## Crystals that contain scandium: volume per atom, formation energy and maximum atomic spin moment

In this experiment 18 crystals that contain scandium were calculated with PBE in VASP, and their volume per atom, formation energy and maximum atomic spin moment are set out below. Unlike the other quantities, the mean atomic mass requires no calculation beyond the formula.

| crystal | structure | volume per atom (Å³) | formation energy (eV/atom) | max. spin moment of an atom (μB) | mean atomic mass (u) |
|---|---|---|---|---|---|
| Sc2FeRuO6 | R3 | 11.22 | -2.23 | 3.6 | 34.28 |
| Sc5Mn4Si6 | Immm | 16.14 | -0.63 | 2.3 | 40.87 |
| ScFe2P2 | P4/nmm | 13.07 | -0.85 | 0.0 | 43.72 |
| Sc3CoSi2Ge | Pnma | 16.94 | -0.79 | 0.0 | 46.09 |
| Sc2AlNi2 | P4/mbm | 16.17 | -0.55 | 0.0 | 46.86 |
| ScMn4Al4Ga4 | I4/mmm | 14.94 | -0.29 | 2.0 | 50.12 |
| ScMnCr4 | P-3m1 | 13.54 | 0.19 | 2.8 | 51.31 |
| ScCrGe | Pnma | 16.86 | -0.47 | 2.0 | 56.53 |
| ScCr5Sn2C2 | I4/mmm | 13.67 | -0.02 | 1.9 | 56.64 |
| Sc2Co2SiSn | Fmm2 | 16.33 | -0.28 | 0.1 | 59.10 |
| Sc2Cr4Ge5 | Ibam | 14.75 | -0.34 | 1.0 | 60.10 |
| ScV6GaGe5 | P-6m2 | 15.40 | -0.41 | 0.0 | 60.27 |
| ScGa6Fe6 | Immm | 13.89 | -0.31 | 1.9 | 61.41 |
| Sc5Cr2In4 | Pbam | 21.22 | -0.18 | 2.9 | 71.64 |
| ScTi4Fe5Sn5 | R3m | 18.77 | -0.10 | 1.7 | 73.95 |
| ScIn2Ni2 | P4/nmm | 19.00 | -0.12 | 0.0 | 78.40 |
| ScMn2Pt5B2 | P4/mbm | 14.32 | -0.34 | 4.0 | 115.19 |
| Sc6Tl16Co7 | I4/mmm | 20.95 | 0.14 | 1.5 | 136.29 |

On the whole, the formation energy is higher where the mean atomic mass is higher. An exception is ScMn2Pt5B2: its mean atomic mass is higher than that of ScMnCr4 (115.19 u against 51.31 u), yet its formation energy is lower (-0.34 eV/atom against 0.19 eV/atom).